Band gaps of crystals of two elements, calculated values

Calculations with HSE06 in PySCF 2.15.1 supply the band gaps of the 18 crystals of two elements shown below. All structures used here were first relaxed with PBE+D3(BJ). The mean atomic mass is not a result of the calculations. It follows directly from the chemical formula.

| crystal | structure | mean atomic mass (u) | band gap (eV) |
|---|---|---|---|
| TiS3 | P2_1/m | 36.0 | 1.097 |
| GeS2 | P4_2/nmc | 45.6 | 2.023 |
| CuCl | P4/nmm | 49.5 | 1.757 |
| MoS2 | R3m | 53.4 | 1.284 |
| CdCl2 | P-4m2 | 61.1 | 4.051 |
| CaBr2 | Pnnm | 66.6 | 5.817 |
| CdS | zinc blende | 72.2 | 1.847 |
| HfS2 | CdI2 type | 80.9 | 1.783 |
| ZrSe2 | CdI2 type | 83.1 | 0.603 |
| CdBr2 | P-4m2 | 90.7 | 3.367 |
| AsI3 | P-31m | 113.9 | 2.524 |
| AgI | zinc blende | 117.4 | 2.049 |
| AgI | rock salt | 117.4 | 1.204 |
| AgI | P4/nmm | 117.4 | 1.956 |
| SbI3 | R-3 | 125.6 | 2.557 |
| SbI3 | P-31m | 125.6 | 2.243 |
| BiI3 | R-3 | 147.4 | 3.005 |
| Bi2Te3 | R-3m | 160.2 | 0.562 |

No clear relation between the band gap and the mean atomic mass can be discerned in this table. The values of band gap lie between 0.562 eV, found for Bi2Te3, and 5.817 eV, found for CaBr2. With respect to band gap, GeS2 and AgI (zinc blende) are almost alike, at 2.023 eV and 2.049 eV. With respect to mean atomic mass, they are not: 45.6 u against 117.4 u.